For 11 crystals of the CdI2 type, the table gives the density of states near the Fermi level and Fermi velocity. These are calculated values, obtained with LDA in FLEUR MaX-R8.1. All calculations start from structures relaxed with PBEsol. Only the mean atomic mass is not a calculated result. It is obtained from the chemical formula.

```json
[
  {"crystal": "Co2Ni", "DOS within 0.2 eV of the Fermi level (states/eV per atom)": 1.0, "mean atomic mass (u)": 59, "mean Fermi velocity (×10⁵ m/s)": 3.20},
  {"crystal": "Co2Pd", "DOS within 0.2 eV of the Fermi level (states/eV per atom)": 0.9, "mean atomic mass (u)": 75, "mean Fermi velocity (×10⁵ m/s)": 3.72},
  {"crystal": "NbMo2", "DOS within 0.2 eV of the Fermi level (states/eV per atom)": 0.5, "mean atomic mass (u)": 95, "mean Fermi velocity (×10⁵ m/s)": 8.11},
  {"crystal": "RuMo2", "DOS within 0.2 eV of the Fermi level (states/eV per atom)": 1.3, "mean atomic mass (u)": 98, "mean Fermi velocity (×10⁵ m/s)": 4.03},
  {"crystal": "Co2Pt", "DOS within 0.2 eV of the Fermi level (states/eV per atom)": 0.9, "mean atomic mass (u)": 104, "mean Fermi velocity (×10⁵ m/s)": 3.96},
  {"crystal": "NiTe2", "DOS within 0.2 eV of the Fermi level (states/eV per atom)": 0.5, "mean atomic mass (u)": 105, "mean Fermi velocity (×10⁵ m/s)": 6.10},
  {"crystal": "PdTe2", "DOS within 0.2 eV of the Fermi level (states/eV per atom)": 0.5, "mean atomic mass (u)": 121, "mean Fermi velocity (×10⁵ m/s)": 6.64},
  {"crystal": "Ta2B", "DOS within 0.2 eV of the Fermi level (states/eV per atom)": 0.7, "mean atomic mass (u)": 124, "mean Fermi velocity (×10⁵ m/s)": 4.01},
  {"crystal": "WMo2", "DOS within 0.2 eV of the Fermi level (states/eV per atom)": 0.6, "mean atomic mass (u)": 125, "mean Fermi velocity (×10⁵ m/s)": 7.61},
  {"crystal": "Ta2Si", "DOS within 0.2 eV of the Fermi level (states/eV per atom)": 0.4, "mean atomic mass (u)": 130, "mean Fermi velocity (×10⁵ m/s)": 4.81},
  {"crystal": "Pt2Rh", "DOS within 0.2 eV of the Fermi level (states/eV per atom)": 1.8, "mean atomic mass (u)": 164, "mean Fermi velocity (×10⁵ m/s)": 3.75}
]
```

Of all the crystals listed, NbMo2 has the highest Fermi velocity (8.11 ×10⁵ m/s) and Co2Ni the lowest (3.20 ×10⁵ m/s). In general, crystals with a higher density of states near the Fermi level have a lower Fermi velocity, although the relation is only approximate. Compare WMo2 and Ta2Si. The density of states near the Fermi level is higher for WMo2 (0.6 states/eV per atom against 0.4 states/eV per atom), but the Fermi velocity of WMo2 is higher (7.61 ×10⁵ m/s against 4.81 ×10⁵ m/s), contrary to the trend. A second exception is RuMo2 against Co2Pd: RuMo2 has the higher density of states near the Fermi level (1.3 states/eV per atom against 0.9 states/eV per atom), yet its Fermi velocity of 4.03 ×10⁵ m/s is higher than the 3.72 ×10⁵ m/s of Co2Pd. Along Co2Ni 3.20 ×10⁵ m/s, Co2Pd 3.72 ×10⁵ m/s, Co2Pt 3.96 ×10⁵ m/s, where one element moves down its group and the rest stays the same, the Fermi velocity goes up at every step. Averaged over the 3 crystals that contain molybdenum, the Fermi velocity is 6.58 ×10⁵ m/s. For the rest of the table it is 4.52 ×10⁵ m/s.